## Computed lattice parameter c, volume per atom and band gap for a set of crystals of space group Pmm2 that contain mercury

For 11 crystals of space group Pmm2 that contain mercury, the lattice parameter c, volume per atom and band gap were calculated with PBEsol using SIESTA. The results are given in the table below.

| crystal | c (Å) | volume per atom (Å³) | band gap (eV) |
|---|---|---|---|
| MgCdHg2S4 | 5.71 | 24.7 | 0.80 |
| ZnBeHg2Te4 | 6.33 | 30.1 | 0.56 |
| MgZnHg2Te4 | 6.40 | 33.4 | 0.47 |
| ZnHg2PbTe4 | 6.51 | 36.3 | 0.41 |
| MgCdHg2Te4 | 6.47 | 34.5 | 0.40 |
| MgCdHg2Se4 | 5.97 | 28.3 | 0.29 |
| AgAuHg2 | 5.13 | 18.5 | 0.00 |
| Cd2Hg2Te2SeS | 6.22 | 30.7 | 0.00 |
| CdHgTeS | 6.16 | 29.7 | 0.00 |
| CdHgTeSe | 6.28 | 31.7 | 0.00 |
| HgSnTeSe | 4.36 | 27.5 | 0.00 |

On the whole, the volume per atom and the lattice parameter c rose together: crystals whose volume per atom was larger mostly also had a larger lattice parameter c. For Cd2Hg2Te2SeS and ZnBeHg2Te4, the relation was reversed: Cd2Hg2Te2SeS had the larger volume per atom (30.7 Å³, compared with 30.1 Å³), yet its lattice parameter c (6.22 Å) was smaller than that of ZnBeHg2Te4 (6.33 Å).